The following table summarizes calculated band gap and mean nearest-neighbour distance for 7 crystals of space group C2. The calculations employed PBEsol as implemented in the unnamed code.

```
crystal,band gap (eV),mean nearest-neighbour distance (Å)
LiNbP3HO10,0.000,1.5389
CoPd5C2,0.000,1.9614
Al2Ga2InSb4As,0.281,2.6183
Cd2As3P,0.409,2.4326
AlGa2In3P6,1.170,2.4172
Mg2Ge2AsP3,1.244,2.3921
Ti3SiO8,3.465,1.7262
```

Within this table, no clear relation between the mean nearest-neighbour distance and the band gap is apparent. Of all entries, Al2Ga2InSb4As shows the largest mean nearest-neighbour distance, 2.6183 Å, whereas the mean nearest-neighbour distance of LiNbP3HO10, 1.5389 Å, is the smallest.